**Change in volume per atom and distance to the site's neighbours of point defects in crystals that contain nickel**

For 15 point defects in crystals that contain nickel, the table gives the change in volume per atom and distance to the site's neighbours as calculated with EAM using LAMMPS 22 Jul 2025.

```
crystal     crystal structure                                                             defect  change in volume (%)  mean distance to neighbours (Å)
Co2NiPt                  P3m1                                                           11.1% Fe                 −1.07                            2.553
Fe2Ni                  I4/mmm  Pt-doped, −2% biaxial strain in the (001) plane, cell of 27 atoms                 −0.26                            2.529
NiPd                     P4mm                                                           16.7% Ag                  1.48                            2.732
FeCo3Ni3Pt               P4mm                  16.7% Cu, −1.5% biaxial strain in the (001) plane                  0.18                            2.508
Co3Ni2Pt3                 R3m                                                           16.7% Cu                 −1.94                            2.595
FeNi6Pt                P4/mmm                                         Co-doped, cell of 32 atoms                 −0.50                            2.499
Fe2Ni9Pt               P4/mmm                                                           5.56% Cu                  0.39                            2.521
Zr2Ni                  I4/mcm                                                             25% Ag                  5.95                            2.827
Co3Ni2Cu                P-3m1                                                           16.7% Fe                  0.23                            2.509
NiCu                     R-3m                                                           12.5% Au                  2.74                            2.557
Fe2CoNi2                 I4mm                                                             10% Al                  1.59                            2.591
CoNi3PdPt3              P-4m2                                                           16.7% Cu                 −2.08                            2.651
FeNi3              Cu3Au type                                                           11.1% Mo                  0.65                            2.550
FeNi                   P4/mmm                                                           6.25% Cu                  0.36                            2.540
Fe6Co5Ni                 Pmmm                                                           16.7% Cu                  0.57                            2.495
```

At 5.95 %, the change in volume per atom of Zr2Ni with 25% Ag is the largest in the table. That of CoNi3PdPt3 with 16.7% Cu, at −2.08 %, is the smallest. No clear link between the distance to the site's neighbours and the change in volume per atom appears in these data.

With almost equal distance to the site's neighbours, 2.553 Å for Co2NiPt with 11.1% Fe and 2.557 Å for NiCu with 12.5% Au, the two differ clearly in change in volume per atom: −1.07 % against 2.74 %. Crystals that contain platinum, 6 in number, average −0.84 % in change in volume per atom. The remaining ones average 1.48 %.